Crystals that contain indium and their band gaps

We calculated band gaps for 6 crystals that contain indium with PBE, using FLEUR MaX-R8.1, and put the results in the table below. The atomic positions and cells were relaxed with LDA first. Just to be clear, the mean atomic mass comes from the formula, not from the calculations.

| crystal | structure | mean atomic mass (u) | band gap (eV) |
|---|---|---|---|
| Al2InP3 | P3m1 | 43.62 | 1.3 |
| Al2InAs3 | P3m1 | 65.59 | 1.0 |
| Al2InSb3 | P3m1 | 89.01 | 0.8 |
| Ga5InSb3As3 | P3m1 | 87.79 | 0.0 |
| Y6InPbC2 | P4/mmm | 87.95 | 0.0 |
| InAg2 | R3m | 110.19 | 0.0 |

In the series Al2InP3 1.3 eV, Al2InAs3 1.0 eV, Al2InSb3 0.8 eV, one element moves down its group, and band gap decreases every time. Crystals with a higher mean atomic mass mostly have a smaller band gap.

Al2InSb3 and Ga5InSb3As3 don't follow the trend. The mean atomic mass of Al2InSb3 is 89.01 u, that of Ga5InSb3As3 87.79 u, yet Al2InSb3 has the larger band gap: 0.8 eV against 0.0 eV. Take the 3 crystals that contain aluminium: mean band gap 1.0 eV. The others: mean band gap 0.0 eV.